Summary of calculated minimum optical phonon frequency, maximum zone-centre phonon frequency without LO shift and volume per atom in crystals of space group R3m that contain tin

Here we summarize AM05 calculations in SIESTA of the minimum optical phonon frequency, maximum zone-centre phonon frequency without LO shift and volume per atom for 6 crystals of space group R3m that contain tin.

<table>
<tr><th>crystal</th><th>min. optical phonon at Γ (cm⁻¹)</th><th>max. phonon at Γ, no LO shift (cm⁻¹)</th><th>volume per atom (Å³)</th></tr>
<tr><td>CdSnPb2Se4</td><td>43.9</td><td>158</td><td>27.0</td></tr>
<tr><td>SrZrAg2Sn2</td><td>59.6</td><td>189</td><td>25.3</td></tr>
<tr><td>Si3Sn</td><td>75.3</td><td>471</td><td>23.7</td></tr>
<tr><td>Si6GeSn</td><td>81.3</td><td>481</td><td>22.2</td></tr>
<tr><td>MgSnN2</td><td>118.5</td><td>654</td><td>14.5</td></tr>
<tr><td>ZnSnN2</td><td>85.2</td><td>621</td><td>13.8</td></tr>
</table>

Crystals with a higher minimum optical phonon frequency mostly have a smaller volume per atom, though the trend is not strict. Compare MgSnN2 and ZnSnN2. The minimum optical phonon frequency is higher for MgSnN2 (118.5 cm⁻¹ against 85.2 cm⁻¹), but the volume per atom of MgSnN2 is larger (14.5 Å³ against 13.8 Å³), contrary to the trend. The volume per atom is largest for CdSnPb2Se4, with 27.0 Å³, and smallest for ZnSnN2, with 13.8 Å³.